Collected here are the Young's modulus, maximum zone-centre phonon frequency without LO shift and mean nearest-neighbour distance of 15 crystals of three elements, as obtained from PBE calculations in the unnamed code.

| crystal | structure | Young's modulus (GPa) | max. phonon at Γ, no LO shift (cm⁻¹) | mean nearest-neighbour distance (Å) |
|---|---|---|---|---|
| GaInSe3 | R-3 | 43 | 200.0 | 2.6191 |
| Zn2NiPd | Pmmm | 153 | 220.4 | 2.5762 |
| Na4LiBr5 | I4/mmm | 30 | 228.3 | 2.8975 |
| MgGa2Sb2 | R-3m | 55 | 232.3 | 2.7104 |
| Al2SbP | R3m | 90 | 403.9 | 2.4678 |
| NiIrSi2 | Pmc2_1 | 207 | 420.0 | 2.3456 |
| OsAsP | Pmn2_1 | 325 | 462.7 | 2.3615 |
| TaNbN | P4/nmm | 284 | 560.3 | 2.2285 |
| GeSnO3 | R32 | 85 | 582.7 | 2.0350 |
| Cr3InN4 | Pm-3m | 305 | 636.6 | 2.1729 |
| MgGeO3 | R-3 | 233 | 665.1 | 1.9206 |
| Ta7NbC8 | C2/m | 529 | 665.3 | 2.2328 |
| NbSiC2 | P6_3mc | 241 | 688.5 | 1.9668 |
| NbV3C4 | Pm-3m | 510 | 708.3 | 2.1294 |
| TaPO4 | Cmcm | 208 | 1031.4 | 1.6409 |

Of all the entries, Ta7NbC8 reaches the highest Young's modulus and Na4LiBr5 the lowest Young's modulus, at 529 GPa and 30 GPa respectively. In most cases, a crystal with a higher Young's modulus also has a higher maximum zone-centre phonon frequency without LO shift. OsAsP and TaPO4 run against this tendency: the Young's modulus of OsAsP is higher (325 GPa against 208 GPa), yet its maximum zone-centre phonon frequency without LO shift is lower (462.7 cm⁻¹ against 1031.4 cm⁻¹). NiIrSi2 and TaPO4 have nearly the same Young's modulus, 207 GPa and 208 GPa, but clearly different maximum zone-centre phonon frequency without LO shift, 420.0 cm⁻¹ and 1031.4 cm⁻¹.